## Calculated elastic constant C12 and electronic permittivity for crystals that contain sodium

Below are the elastic constant C12 and electronic permittivity of 13 crystals that contain sodium. All values were calculated with PBEsol using the unnamed code.

```
crystal             C12 (GPa)  electronic relative permittivity
NaH (rock salt)         12.31                              3.25
K2Na3I5 (I4/mmm)        13.91                              3.23
K2Na3Br5 (I4/mmm)       16.81                              2.79
BaNa2SiSe4 (I-42m)      17.11                              5.12
K2Na3Cl5 (I4/mmm)       19.37                              2.48
Na5BrCl4 (I4/mmm)       20.02                              2.64
K3NaTe2O8 (P-3m1)       21.26                              2.78
NaInS2 (I-42d)          28.27                              4.64
Na2CuPS4 (I-4)          31.43                              5.72
NaTaO3 (R3c)            69.49                              5.16
NaZr2BiO6 (R3)          93.11                              5.27
NaTaO2 (P6_3/mmc)      112.20                              7.39
KNaNb2O6 (R3m)         112.60                              5.44
```

Of all entries, KNaNb2O6 has the highest elastic constant C12, at 112.60 GPa, and NaH the lowest, at 12.31 GPa. Where the elastic constant C12 is higher, the electronic permittivity tends to be higher too. One exception is K2Na3Cl5: its elastic constant C12 is higher than that of NaH (19.37 GPa against 12.31 GPa), yet its electronic permittivity is lower (2.48 against 3.25). The series K2Na3Cl5 19.37 GPa, K2Na3Br5 16.81 GPa, K2Na3I5 13.91 GPa changes one element down a group, and each step lowers the elastic constant C12. A mean elastic constant C12 of 81.73 GPa is found for the 5 crystals that contain oxygen, against 19.90 GPa for the others. A similar elastic constant C12 does not imply a similar electronic permittivity: K2Na3Br5 and BaNa2SiSe4 have 16.81 GPa and 17.11 GPa, but 2.79 and 5.12. These results do not establish that all of the crystals can be made, and some exist only on paper.